Collected here are the formation energy and band gap of 14 crystals of space group R-3, as obtained from PBEsol calculations in VASP.

\begin{tabular}{lrr}
\hline
crystal & formation energy (eV/atom) & band gap (eV) \\
\hline
La4Zr2HfO12 & -3.5955 & 4.060 \\
LiNbF6 & -3.1717 & 5.418 \\
Sc3GaO6 & -3.1342 & 4.236 \\
La2TeO6 & -2.5446 & 3.653 \\
Mg6WTeO12 & -2.4295 & 3.337 \\
LiBiF6 & -2.1846 & 2.863 \\
LiPtF6 & -1.7163 & 0.000 \\
CuSnO3 & -1.1557 & 0.000 \\
BaCu2Bi2O8 & -0.9696 & 0.000 \\
LiBi6Se8 & -0.3194 & 0.000 \\
La3Ni2 & -0.2353 & 0.000 \\
Cu3BiS3 & -0.2239 & 0.630 \\
NbAl10Co & -0.1681 & 0.000 \\
KAuC2N2 & -0.0437 & 2.410 \\
\hline
\end{tabular}

Taken on their own, the 3 crystals that contain copper give a mean band gap of 0.210 eV, against 2.362 eV for the rest. On the whole, a larger band gap goes with a lower formation energy in this table. For KAuC2N2 and LiPtF6 the tendency does not hold. With 2.410 eV, the band gap of KAuC2N2 is larger than the 0.000 eV of LiPtF6, yet its formation energy, −0.0437 eV/atom, is higher than −1.7163 eV/atom.